Status of the distance to the site's neighbours and change in volume per atom calculations for point defects in crystals that contain bromine

Below are the distance to the site's neighbours and change in volume per atom for 20 point defects in crystals that contain bromine. I obtained every value from PET-OMat-S+D3(BJ) calculations run in UPET.

| crystal | crystal structure | defect | mean distance to neighbours (Å) | change in volume (%) |
|---|---|---|---|---|
| MgBr2 | CdI2 type | 25% In, −0.5% biaxial strain in the (0001) plane | 2.836 | 3.15 |
| Al2Se2BrCl | Pmm2 | 25% Sb, −1.2% biaxial strain in the (001) plane | 2.679 | 3.14 |
| Ti2BrN2Cl | R3m | Te-doped, cell of 24 atoms | 2.998 | 2.93 |
| AuBr | P4_2/ncm | 12.5% Cd, +1.2% biaxial strain in the (001) plane | 2.770 | 1.62 |
| RbBr | P4/mmm | 25% Se, +1% biaxial strain in the (001) plane | 3.533 | 1.61 |
| Bi2BrClO2 | P4mm | Pb-doped, cell of 24 atoms | 2.518 | 1.25 |
| NbBr4 | C2/m | 4.17% Te | 2.716 | 0.75 |
| BiBr3 | P-31m | 5.56% Te | 3.037 | 0.36 |
| MgCdI2Br2 | Pmm2 | 25% Te | 2.781 | −0.13 |
| BeBr2 | Ibam | Se-doped, cell of 30 atoms | 2.165 | −0.36 |
| CsK3Br4 | Im-3m | Cl-doped, cell of 32 atoms | 3.467 | −0.77 |
| BiSbSe2Br2 | P2_1/m | As-doped, cell of 24 atoms | 2.717 | −1.03 |
| Rb3KSe2Br6Cl6 | R3m | Pt-doped, cell of 36 atoms | 2.420 | −1.04 |
| PdBr2 | C2/c | 6.25% Te | 2.527 | −1.16 |
| InBrO | Pmmn | Ge-doped, cell of 24 atoms | 1.937 | −1.17 |
| Mg2IBr3 | P3m1 | Cu-doped, cell of 24 atoms | 2.656 | −1.27 |
| K5BrCl4 | R-3m | 20% Sr | 3.184 | −1.30 |
| Mg4AsBr3Cl2 | P-62m | 12.5% Cu | 2.645 | −1.54 |
| CdHgBr4 | P-4m2 | Se-doped, +0.75% biaxial strain in the (001) plane, cell of 24 atoms | 2.548 | −1.75 |
| LaCeBr6 | P-6 | 16.7% S | 3.316 | −6.15 |

I find the largest distance to the site's neighbours for RbBr with 25% Se, at 3.533 Å, and the smallest distance to the site's neighbours for Ge-doped InBrO, at 1.937 Å. I looked for a trend between change in volume per atom and distance to the site's neighbours but found none that is clear in these data. I compared AuBr with 12.5% Cd and RbBr with 25% Se, whose change in volume per atom is almost the same at 1.62 % and 1.61 %. Their distance to the site's neighbours, however, is clearly different, 2.770 Å for the first and 3.533 Å for the second.